The values in this table were calculated, not taken from elsewhere: density of states near the Fermi level and work function for 20 films with (110) faces that contain silicon, from r2SCAN runs in VASP. The structures were not relaxed in these runs, as that had already been done with PBEsol.

```
crystal             crystal structure                     film  DOS within 0.2 eV of the Fermi level (states/eV per atom)  work function (eV)
HfTiSi4(110)                     F222                    8.4 Å                                                      0.545               4.122
Ti7Ru14Si5Pb2(110)                  –  15 Å, Pb at the surface                                                      0.411               4.141
Zr3AlSi2(110)                       –  10 Å, Al at the surface                                                      0.571               4.143
TiNbSi4(110)                     F222                    8.3 Å                                                      0.424               4.229
W2MoSi6(110)                   I4/mmm                    6.8 Å                                                      0.602               4.282
Ti7Ru14Si5Sn2(110)                  –  15 Å, Sn at the surface                                                      0.342               4.290
TiRu2Si(110)                        –  15 Å, Si at the surface                                                      0.273               4.319
ZrSi(110)                           –  10 Å, Si at the surface                                                      0.321               4.401
CoNiSi2(110)                   Pmc2_1                    8.2 Å                                                      0.387               4.524
TiIrSi2(110)                   Pmc2_1                    8.9 Å                                                      0.415               4.737
NiRuSi2(110)                   P4/mmm                    6.2 Å                                                      0.476               4.779
Fe5Os2Si7(110)                      –  14 Å, Os at the surface                                                      0.303               4.803
NiSi2(110)                   fluorite                    9.5 Å                                                      0.287               4.824
FeSi2(110)                          –   8 Å, Fe at the surface                                                      0.669               4.850
PdPtSiGe(110)                  Pmc2_1                    9.3 Å                                                      0.333               4.890
WMoSi4(110)                      Cmme                    5.9 Å                                                      0.527               4.912
Fe5Ru2Si7(110)                      –  14 Å, Ru at the surface                                                      0.213               4.913
MoSiGe(110)                      C2/m                    9.0 Å                                                      0.486               4.981
CoSi2(110)                   fluorite                    7.5 Å                                                      0.591               5.040
VW2Si6(110)                      Immm                    8.8 Å                                                      0.514               5.074
```

VW2Si6(110) had the largest work function in the table (5.074 eV), and HfTiSi4(110) had the smallest work function (4.122 eV). I could not see any clear link between the work function and the density of states near the Fermi level in these results. Averaged over the 6 crystals that contain titanium, the work function was 4.306 eV. For the others the mean was 4.744 eV.